For 10 point defects in crystals that contain gallium, the change in volume per atom and distance to the site's neighbours were calculated with r2SCAN+rVV10. The calculations were performed with the unnamed plane-wave code, and the results are collected in the table.

```
crystal     crystal structure                      defect  change in volume (%)  mean distance to neighbours (Å)
Zn2GaAgSe4              I-42m  Sn-doped, cell of 32 atoms                   2.4                             2.68
Ga3InTeS3                P3m1  Pb-doped, cell of 32 atoms                   1.9                             2.94
ZnGa2S4                 P-42m  As-doped, cell of 28 atoms                   1.4                             2.40
GaS                  P6_3/mmc  Ge-doped, cell of 32 atoms                   0.5                             2.42
Ga2AsP                    R3m   S-doped, cell of 32 atoms                   0.4                             2.45
GaInO3               P6_3/mmc  Co-doped, cell of 40 atoms                   0.1                             1.94
Al2Ga4PN5                P3m1  Zn-doped, cell of 48 atoms                   0.1                             2.04
GaP               zinc blende  Cu-doped, cell of 54 atoms                  -0.6                             2.27
AlGa2In3N6                 Cm  Si-doped, cell of 36 atoms                  -0.6                             1.79
GaAs                 wurtzite  Ni-doped, cell of 36 atoms                  -1.0                             2.32
```

The distance to the site's neighbours ranges from 1.79 Å for Si-doped AlGa2In3N6 to 2.94 Å for Pb-doped Ga3InTeS3. The changes in volume per atom and distances to the site's neighbours in the table are broadly correlated: crystals with a larger change in volume per atom mostly show a larger distance to the site's neighbours.

An exception to this trend is Co-doped GaInO3: its change in volume per atom is larger than that of Ni-doped GaAs (0.1 % vs -1.0 %), yet its distance to the site's neighbours is smaller (1.94 Å vs 2.32 Å). Among the crystals in the table, 3 contain sulfur. Their mean distance to the site's neighbours is 2.59 Å, while that of the others is 2.21 Å.